We calculated the Poisson's ratio, elastic constant C12, density and Debye temperature of 13 crystals with the cubic perovskite structure that contain oxygen with PBEsol in VASP. The results are collected in the table below.

| crystal | Poisson's ratio | C12 (GPa) | density (g/cm³) | elastic Debye temperature (K) |
|---|---|---|---|---|
| RbAsO3 | 0.13 | 56 | 5.93 | 635 |
| BaGeO3 | 0.21 | 107 | 7.08 | 582 |
| SrGeO3 | 0.21 | 112 | 6.26 | 666 |
| LaAlO3 | 0.23 | 132 | 6.62 | 689 |
| CaGeO3 | 0.23 | 117 | 5.10 | 748 |
| NaTaO3 | 0.26 | 74 | 6.79 | 594 |
| CaZrO3 | 0.28 | 73 | 4.32 | 622 |
| GaBiO3 | 0.28 | 128 | 9.49 | 472 |
| YCuO3 | 0.31 | 114 | 6.39 | 569 |
| HfGeO3 | 0.31 | 86 | 7.46 | 460 |
| ScInO3 | 0.37 | 78 | 5.35 | 393 |
| AgWO3 | 0.39 | 128 | 9.54 | 368 |
| CaWO3 | 0.39 | 106 | 7.41 | 380 |

Crystals with a higher Poisson's ratio mostly have a lower Debye temperature. This is a tendency, not a strict rule. CaGeO3 and RbAsO3 do not follow this tendency. CaGeO3 has the higher Poisson's ratio (0.23 against 0.13), but its Debye temperature is higher (748 K against 635 K).